**Density, minimum direct gap and mean nearest-neighbour distance of crystals of three elements**

For 16 crystals of three elements, density, minimum direct gap and mean nearest-neighbour distance as calculated with r2SCAN using the unnamed plane-wave code.

| crystal | structure | density (g/cm³) | minimum direct gap (eV) | mean nearest-neighbour distance (Å) |
|---|---|---|---|---|
| Ba2GeO4 | Pnma | 5.757 | 5.00 | 2.00 |
| Si3SnO8 | R3m | 2.370 | 3.92 | 1.63 |
| LiNbO3 | P2_1/c | 4.092 | 3.88 | 1.90 |
| NbAlO4 | P-1 | 4.212 | 3.35 | 1.79 |
| Ba3Lu2O6 | I4/mmm | 7.202 | 2.88 | 2.26 |
| B4PN3 | P-43m | 3.290 | 2.11 | 1.67 |
| Ag2SO4 | Fddd | 5.406 | 1.95 | 1.74 |
| MgZn2Te3 | P3m1 | 4.921 | 1.88 | 2.67 |
| BaTiS4 | C2/c | 3.099 | 1.75 | 2.33 |
| ZrHfS4 | I-4m2 | 4.617 | 1.28 | 2.53 |
| Sc2AlN3 | C2/m | 4.199 | 0.88 | 2.12 |
| HfGeS4 | I4_1/a | 5.426 | 0.86 | 2.31 |
| Ca3SiTe | P-6m2 | 3.027 | 0.67 | 3.11 |
| Cd5Te2Se3 | R3m | 5.589 | 0.59 | 2.69 |
| CdHgS2 | R3m | 6.091 | 0.51 | 2.55 |
| CdSn5Se6 | C2/m | 6.105 | 0.29 | 2.90 |

On the whole, the larger the mean nearest-neighbour distance, the smaller the minimum direct gap. For Ba2GeO4 the mean nearest-neighbour distance is larger than for B4PN3 (2.00 Å, 1.67 Å), but the minimum direct gap is larger (5.00 eV, 2.11 eV). The tendency also fails for MgZn2Te3 and HfGeS4: with a larger mean nearest-neighbour distance than HfGeS4 (2.67 Å against 2.31 Å), MgZn2Te3 still has a larger minimum direct gap (1.88 eV against 0.86 eV).